We take 9 films with (11-20) faces that contain arsenic and compare their band gap, electron affinity and ionisation energy, calculated with LDA using CP2K. The atoms sit where a prior PBE relaxation put them.

| crystal | crystal structure | film | band gap (eV) | electron affinity (eV) | ionisation energy (eV) |
|---|---|---|---|---|---|
| In3AsP2(11-20) | P3m1 | 8.5 Å | 0.969 | 4.3 | 5.26 |
| CdSiAs2(11-20) | R3m | 4.2 Å | 1.006 | 4.5 | 5.46 |
| Al5AsP4(11-20) | R3m | 3.9 Å | 2.188 | 3.9 | 6.12 |
| In5Sb2As2P(11-20) | R3m | 4.5 Å | 1.276 | 3.9 | 5.20 |
| Al2Ga2SbAs3(11-20) | R3m | 6.2 Å | 0.271 | 4.9 | 5.17 |
| Al3Ga2As5(11-20) | R3m | 4.1 Å | 1.773 | 3.8 | 5.54 |
| Ga5As2P3(11-20) | R3m | 4.0 Å | 1.702 | 3.9 | 5.57 |
| Al2Ga2AsP3(11-20) | R3m | 7.9 Å | 1.221 | 4.4 | 5.58 |
| Al4GaAs5(11-20) | R3m | 4.1 Å | 1.846 | 3.8 | 5.63 |

The highest ionisation energy belongs to Al5AsP4(11-20), at 6.12 eV, and the lowest ionisation energy to Al2Ga2SbAs3(11-20), at 5.17 eV. On the whole, the crystals with a higher ionisation energy are also the ones with a larger band gap. Take CdSiAs2(11-20) and In5Sb2As2P(11-20): the ionisation energy is higher for CdSiAs2(11-20) (5.46 eV against 5.20 eV), but the band gap is smaller (1.006 eV against 1.276 eV). Compare Al2Ga2AsP3(11-20) with Al3Ga2As5(11-20) as well. The ionisation energy is higher for Al2Ga2AsP3(11-20), 5.58 eV against 5.54 eV, yet the band gap of Al2Ga2AsP3(11-20) is smaller: 1.221 eV against 1.773 eV for Al3Ga2As5(11-20). The ionisation energy barely separates In5Sb2As2P(11-20) (5.20 eV) from Al2Ga2SbAs3(11-20) (5.17 eV). The band gap does: 1.276 eV against 0.271 eV.